**Electron affinity and minimum direct gap of films with (010) faces**

Calculations with r2SCAN+D3(BJ) in VASP 6.6.1 were carried out for 13 films with (010) faces, and the resulting electron affinity and minimum direct gap are tabulated below. The crystal structures were relaxed with r2SCAN before these calculations.

| crystal | crystal structure | film | electron affinity (eV) | minimum direct gap (eV) |
|---|---|---|---|---|
| GaIn2SbAs2(010) | Imm2 | 19.3 Å | 4.102 | 0.6 |
| AlIn2Sb2As(010) | Imm2 | 19.8 Å | 4.102 | 0.7 |
| SiGe3(010) | Imm2 | 13.1 Å, H-capped | 3.643 | 0.7 |
| Na3BiO4(010) | P2/c | 13.4 Å | 3.529 | 1.5 |
| Al5SbAs3P(010) | Cm | 8.1 Å | 4.105 | 1.5 |
| Al3GaIn2As3P3(010) | Cm | 18.2 Å | 4.035 | 1.7 |
| AlIn2P3(010) | Cc | 7.0 Å | 3.712 | 1.9 |
| BiSeI(010) | Pnma | 8.5 Å | 3.921 | 2.2 |
| Ga3AlN4(010) | Cm | 7.9 Å | 3.616 | 2.3 |
| Al3SbPN(010) | Cm | 3.6 Å | 3.631 | 2.4 |
| NaHO(010) | P2_1/m | 5.1 Å | 1.351 | 3.1 |
| KClO3(010) | P2_1/m | 16.8 Å | 1.255 | 5.7 |
| CaCl2(010) | Pnnm | 6.5 Å | 2.075 | 6.1 |

A minimum direct gap of 6.1 eV is calculated for CaCl2(010), the largest value in the table. The smallest, 0.6 eV, belongs to GaIn2SbAs2(010). The electron affinity mostly decreases as the minimum direct gap increases.

This does not hold for BiSeI(010) and Na3BiO4(010). The minimum direct gap of BiSeI(010) is larger, 2.2 eV against 1.5 eV, while its electron affinity is larger, 3.921 eV against 3.529 eV. The tendency is likewise not followed by Al3GaIn2As3P3(010) when compared with SiGe3(010). With 1.7 eV against 0.7 eV, the minimum direct gap of Al3GaIn2As3P3(010) is larger, while its electron affinity of 4.035 eV is larger than the electron affinity of 3.643 eV found for SiGe3(010).